# Band gaps in a set of crystals of space group P2_13

Below are the band gaps of 13 crystals of space group P2_13. They were calculated with HSE06. The program was VASP. All structures had already been relaxed with r2SCAN. This is a different method from the one used for the values. The mean atomic mass is not a result of the calculations. It follows from the formula of each crystal.

```
crystal  band gap (eV)  mean atomic mass (u)
WPbO4              5.7                  75.8
WSnO4              4.6                  61.1
IrSbS              2.2                 115.3
IrSbSe             1.9                 131.0
FeSi               1.5                  42.0
IrSbTe             1.3                 147.2
OsSi               1.2                 109.2
RuGe               0.6                  86.8
IrSi               0.0                 110.2
RhSn               0.0                 110.8
CoSi               0.0                  43.5
CoGe               0.0                  65.8
In2AsP             0.0                  83.9
```

Take IrSbS 2.2 eV, IrSbSe 1.9 eV, IrSbTe 1.3 eV. These crystals differ in one element only, which moves down its group. The band gap falls every time. The band gap does not follow the mean atomic mass in any clear way here.